A survey of mean nearest-neighbour distance and elastic constant C12 in crystals of space group P-62m

The following table gathers calculated values of the mean nearest-neighbour distance and elastic constant C12 for 11 crystals of space group P-62m. All of them come from PET-MAD-S 1.6 calculations carried out in UPET.

| crystal | mean nearest-neighbour distance (Å) | C12 (GPa) |
|---|---|---|
| TaN | 2.0799 | 211.01 |
| ZrHf5N6 | 2.2561 | 76.01 |
| TiRuC | 2.2796 | 214.25 |
| Y3CF5 | 2.2895 | 167.58 |
| ScRuB | 2.4124 | 149.79 |
| TaP | 2.4285 | 126.54 |
| TaAs | 2.5260 | 121.15 |
| HfRhSi | 2.5634 | 102.36 |
| NaScAg2P2 | 2.6612 | 51.07 |
| LaGaPt | 2.8568 | 62.58 |
| YMgAg | 2.9324 | 48.51 |

The elastic constant C12 and the mean nearest-neighbour distance broadly run against each other: where the elastic constant C12 is higher, the mean nearest-neighbour distance is usually smaller. Compare ScRuB with ZrHf5N6. Although ScRuB has the higher elastic constant C12 (149.79 GPa versus 76.01 GPa), its mean nearest-neighbour distance of 2.4124 Å is larger than that of ZrHf5N6, which is 2.2561 Å. The mean nearest-neighbour distance is largest for YMgAg (2.9324 Å) and smallest for TaN (2.0799 Å).